This table gives calculated values of the outward shift of the neighbours, maximum shift of a host atom and defect formation energy for 15 indium vacancies, obtained with r2SCAN in the unnamed plane-wave code.

\begin{tabular}{lrrrrr}
\hline
crystal & crystal structure & defect & mean outward shift of neighbours (Å) & max. shift of a host atom (Å) & defect formation energy (eV) \\
\hline
Ca2In8Ag & P4/mmm & In vacancy (site 2 of 3), cell of 32 atoms & -0.062 & 0.180 & 0.874 \\
Ac3In & P6\_3/mmc & In vacancy, cell of 23 atoms & 0.064 & 0.139 & 2.009 \\
Al2Ga2In3Sb7 & R3m & In vacancy (site 2 of 3), cell of 41 atoms & -0.398 & 0.473 & 2.423 \\
In5Sb2AsP2 & Cm & In vacancy (site 2 of 5), cell of 29 atoms & -0.642 & 2.356 & 2.912 \\
GaInAs2 & R3m & In vacancy, cell of 27 atoms & -0.296 & 0.428 & 3.454 \\
Ga3InAs4 & P-43m & In vacancy, cell of 31 atoms & -0.246 & 0.246 & 3.615 \\
Ga2In3As5 & Imm2 & In vacancy (site 1 of 2), cell of 29 atoms & -0.339 & 0.420 & 3.675 \\
AlIn5As6 & Cm & In vacancy (site 2 of 5), cell of 35 atoms & -0.292 & 0.378 & 3.957 \\
AlGaIn4As6 & Cm & In vacancy (site 2 of 2), cell of 35 atoms & -0.231 & 0.346 & 3.993 \\
InP & zinc blende & In vacancy, cell of 31 atoms & -0.117 & 0.117 & 4.085 \\
In5As2P2N & R3m & In vacancy (site 5 of 5), cell of 29 atoms & -0.275 & 0.404 & 4.180 \\
Sc4In3N7 & C2/m & In vacancy (site 2 of 2), cell of 27 atoms & 0.125 & 0.157 & 5.207 \\
Y2GaInN4 & R-3m & In vacancy, cell of 31 atoms & 0.122 & 0.122 & 5.967 \\
InAlN2 & I-42d & In vacancy, cell of 31 atoms & 0.327 & 0.331 & 6.036 \\
Al2GaInO6 & R3 & In vacancy, cell of 39 atoms & 0.091 & 0.236 & 8.415 \\
\hline
\end{tabular}

No crystal in the table exceeds the maximum shift of a host atom of the In vacancy in In5Sb2AsP2, which is 2.356 Å, and none falls below that of the In vacancy in InP, which is 0.117 Å. Crystals with a larger maximum shift of a host atom tend to have a smaller outward shift of the neighbours. The tendency does not hold for the In vacancy in InAlN2 and the In vacancy in InP. The maximum shift of a host atom of the In vacancy in InAlN2, 0.331 Å, is larger than that of the In vacancy in InP, 0.117 Å, but its outward shift of the neighbours, 0.327 Å, is larger than the −0.117 Å of the In vacancy in InP. The mean maximum shift of a host atom is 0.959 Å for the 3 crystals that contain phosphorus and 0.288 Å for all others. The defects are neutral, and their energies refer to atoms exchanged with the pure elements.